Below are 9 crystals of space group P2_1/c with their effective hole mass, formation energy, band gap and volume per atom. The values come from PBEsol calculations run in VASP.

```
crystal    hole mass (mₑ)  formation energy (eV/atom)  band gap (eV)  volume per atom (Å³)
CsSb                0.478                     -0.4654          0.527                  45.6
PbPS3               0.909                     -0.4641          2.098                  22.7
CsInSe3             1.236                     -0.7039          1.321                  34.6
MgSc2GeO6           1.256                     -2.9251          4.385                  10.0
SnSiO4              1.411                     -2.2078          2.067                   9.8
ZrHfO4              1.949                     -3.5623          3.676                  12.5
Ge2O3               2.013                     -1.4627          1.804                  11.0
HfSiO4              2.033                     -3.1040          3.062                   9.9
Sn2Sb2O7            2.489                     -1.2847          1.420                  19.0
```

The band gap is largest for MgSc2GeO6, at 4.385 eV, and smallest for CsSb, at 0.527 eV. As a rule here, the band gap is smaller in crystals whose formation energy is higher. Compare PbPS3 with Sn2Sb2O7. With -0.4641 eV/atom against -1.2847 eV/atom, PbPS3 has the higher formation energy. Its band gap, however, is larger, at 2.098 eV against 1.420 eV. The mean band gap is 2.736 eV for the 6 crystals that contain oxygen and 1.315 eV for all others. The formation energy of CsSb is -0.4654 eV/atom, close to the -0.4641 eV/atom of PbPS3. The band gap, however, is 0.527 eV for CsSb and 2.098 eV for PbPS3.